## Density and volume per atom for a set of crystals that contain aluminium

Calculations with EAM in LAMMPS 22 Jul 2025 were carried out for 9 crystals that contain aluminium, and the resulting density and volume per atom are collected in the table. The column with the mean atomic mass is derived from the formula, not from the calculated results.

| crystal | structure | mean atomic mass (u) | density (g/cm³) | volume per atom (Å³) |
|---|---|---|---|---|
| MgAl | P4/mmm | 25.64 | 2.26 | 18.9 |
| ZrAl2 | P6_3/mmc | 48.40 | 4.33 | 18.6 |
| TiAl3 | P4/mmm | 32.20 | 3.14 | 17.0 |
| Al3Ag | P4/mmm | 47.20 | 4.71 | 16.6 |
| Al3Cu | Cmmm | 36.12 | 3.87 | 15.5 |
| Al5Cu6 | C2/c | 46.93 | 5.43 | 14.4 |
| Al3Ni | C2/m | 34.91 | 4.18 | 13.9 |
| AlNi | P6/mmm | 42.84 | 5.22 | 13.6 |
| AlCo2Cu | P-6m2 | 52.10 | 6.97 | 12.4 |

A larger volume per atom mostly goes together with a lower density in this table. An exception is found for ZrAl2 and Al3Cu: ZrAl2 has the larger volume per atom of the two (18.6 Å³ against 15.5 Å³), yet its density is higher (4.33 g/cm³ against 3.87 g/cm³).

ZrAl2 is the denser of the two even though its volume per atom is larger. This is explained by its heavier atoms: the mean atomic mass is 48.40 u for ZrAl2 against 36.12 u for Al3Cu. Since density is mean atomic mass divided by volume per atom, the heavier atoms more than make up for the extra volume. A further exception is found for Al3Ag and Al3Ni: Al3Ag has the larger volume per atom of the two (16.6 Å³ against 13.9 Å³), yet its density is higher (4.71 g/cm³ against 4.18 g/cm³). Although the atoms of Al3Ag take up more room than those of Al3Ni, Al3Ag has the higher density. The reason is the mean atomic mass, which is 47.20 u for Al3Ag and 34.91 u for Al3Ni, and density is that mass divided by the volume per atom. The largest volume per atom in the table is found for MgAl (18.9 Å³), and the smallest volume per atom for AlCo2Cu (12.4 Å³).